Worked example with crystals of space group I-4m2 that contain bismuth and their mean nearest-neighbour distance and density

We calculated the mean nearest-neighbour distance and density for 10 crystals of space group I-4m2 that contain bismuth and collected the results in the table below. The method was PBEsol, and the program was Quantum ESPRESSO. The mean atomic mass in the table was not a result of the calculations. It followed directly from the chemical formula.

```json
[
  {"crystal": "RbKBi4", "mean nearest-neighbour distance (Å)": 3.4853, "mean atomic mass (u)": 160, "density (g/cm³)": 7.490},
  {"crystal": "Mg2BiSbN4", "mean nearest-neighbour distance (Å)": 2.2893, "mean atomic mass (u)": 54, "density (g/cm³)": 7.269},
  {"crystal": "TaVBi2O8", "mean nearest-neighbour distance (Å)": 1.8791, "mean atomic mass (u)": 65, "density (g/cm³)": 7.210},
  {"crystal": "GeBiAsTe4", "mean nearest-neighbour distance (Å)": 2.9304, "mean atomic mass (u)": 124, "density (g/cm³)": 6.959},
  {"crystal": "Ga2InBi2P", "mean nearest-neighbour distance (Å)": 2.6187, "mean atomic mass (u)": 117, "density (g/cm³)": 6.640},
  {"crystal": "Ga3Bi2P", "mean nearest-neighbour distance (Å)": 2.5771, "mean atomic mass (u)": 110, "density (g/cm³)": 6.635},
  {"crystal": "GaIn2Bi2P", "mean nearest-neighbour distance (Å)": 2.6703, "mean atomic mass (u)": 125, "density (g/cm³)": 6.597},
  {"crystal": "LiCr4BiO8", "mean nearest-neighbour distance (Å)": 2.0070, "mean atomic mass (u)": 39, "density (g/cm³)": 5.910},
  {"crystal": "GeBiSbS4", "mean nearest-neighbour distance (Å)": 2.7055, "mean atomic mass (u)": 76, "density (g/cm³)": 5.452},
  {"crystal": "YV2BiO8", "mean nearest-neighbour distance (Å)": 1.8145, "mean atomic mass (u)": 44, "density (g/cm³)": 5.341}
]
```

When we sorted the crystals by mean nearest-neighbour distance, the mean atomic mass mostly rose along with it: where the mean nearest-neighbour distance was larger, the mean atomic mass was usually higher too. The trend breaks for GeBiSbS4 and Ga2InBi2P. Although the mean nearest-neighbour distance of GeBiSbS4 is larger (2.7055 Å, compared with 2.6187 Å for Ga2InBi2P), the mean atomic mass of GeBiSbS4 is lower (76 u, compared with 117 u). The largest mean nearest-neighbour distance in the table belonged to RbKBi4, with 3.4853 Å, and the smallest to YV2BiO8, with 1.8145 Å. A close look at GaIn2Bi2P and GeBiSbS4 was useful. Their mean nearest-neighbour distance was almost equal, 2.6703 Å and 2.7055 Å, yet the mean atomic mass was 125 u for GaIn2Bi2P and 76 u for GeBiSbS4.